# Volume per atom and Young's modulus of crystals that contain selenium

Each of the 14 crystals that contain selenium in this table has its volume per atom and Young's modulus given, calculated with PBE+D3(BJ) in VASP 6.6.1.

| crystal | structure | volume per atom (Å³) | Young's modulus (GPa) |
|---|---|---|---|
| HgSe | wurtzite | 29.607 | 33.14 |
| In4Te2SeS | Cm | 31.535 | 33.65 |
| Hg3SeS2 | C2 | 24.529 | 35.67 |
| CdSe | NiAs type | 22.988 | 39.29 |
| Al4Te2SeS | P3m1 | 26.550 | 43.92 |
| GaInSeS | R3m | 25.071 | 45.63 |
| Sb2TeSeS | P2/m | 27.057 | 59.90 |
| Sb4Te3Se2S | Cm | 28.319 | 61.09 |
| ZrSeS | P2/m | 23.141 | 65.15 |
| Re2SeS3 | P3m1 | 17.394 | 75.19 |
| WMoTe2Se2 | P-6m2 | 21.910 | 102.20 |
| WMoSe3S | Cm | 19.242 | 103.43 |
| WMoSe3S | P3m1 | 19.152 | 106.76 |
| WMoSe2S2 | P-6m2 | 18.504 | 110.48 |

Crystals with a higher Young's modulus mostly have a smaller volume per atom. Sb4Te3Se2S and Hg3SeS2 go against this. Sb4Te3Se2S has the higher Young's modulus, 61.09 GPa to 35.67 GPa, while its volume per atom of 28.319 Å³ is larger than the 24.529 Å³ of Hg3SeS2. The Young's modulus ranges from 33.14 GPa for HgSe up to 110.48 GPa for WMoSe2S2. Some of these crystals exist only on paper, and calculations like these do not tell whether all of them can be made.